The following values of electronic permittivity, band gap and minimum optical phonon frequency for 8 crystals that contain oxygen are calculated, not measured. The calculations used PBE as implemented in the unnamed code.

```
crystal,structure,electronic relative permittivity,band gap (eV),min. optical phonon at Γ (cm⁻¹)
Na3VO4,I-42m,2.6,3.8,136
ScAgO2,P6_3/mmc,5.9,2.2,41
TiO2,P6_222,3.6,3.4,24
AgBiO2,P6_3/mmc,6.5,0.8,14
SnPbO3,cubic perovskite,6.3,1.0,-111
SrBiSbO6,P312,4.1,1.6,105
NaCNO,R3m,2.1,4.4,109
Ta2O5,I4/mmm,4.1,1.7,-176
```

The largest band gap here belongs to NaCNO (4.4 eV), and the smallest to AgBiO2 (0.8 eV). On the whole, the electronic permittivity tends to be lower where the band gap is larger. ScAgO2 does not follow this pattern: its band gap is larger than that of SrBiSbO6 (2.2 eV against 1.6 eV), yet its electronic permittivity is higher (5.9 against 4.1).

In this table of phonon frequencies, negative entries represent imaginary frequencies and point to an instability of the structure in its present form.